So we have 9 crystals of space group Pmm2 that contain sulfur. For each, the table shows the formation energy, lattice parameter b and lattice parameter a, calculated with rev-vdW-DF2. The code was Quantum ESPRESSO.

| crystal | formation energy (eV/atom) | b (Å) | a (Å) |
|---|---|---|---|
| Sn4Se3S | -0.477 | 11.957 | 4.2193 |
| Nb3MoS8 | -1.157 | 12.193 | 3.2919 |
| Nb2ReMoS8 | -0.986 | 11.981 | 3.2684 |
| NbReWMoS8 | -0.931 | 11.958 | 3.2262 |
| Ti2ReWS8 | -1.067 | 12.146 | 3.1999 |
| WMo3S8 | -1.022 | 12.365 | 3.1691 |
| ReW2MoS8 | -0.854 | 12.391 | 3.1567 |
| ReWMo2S8 | -0.873 | 12.354 | 3.1552 |
| ReMo3S8 | -0.892 | 12.336 | 3.1546 |

Put the lattice parameter b next to the lattice parameter a. Mostly, when one goes up, the other goes down. But look at Nb3MoS8 and NbReWMoS8. Nb3MoS8 has the larger lattice parameter b, 12.193 Å against 11.958 Å. Yet its lattice parameter a is larger: 3.2919 Å against 3.2262 Å.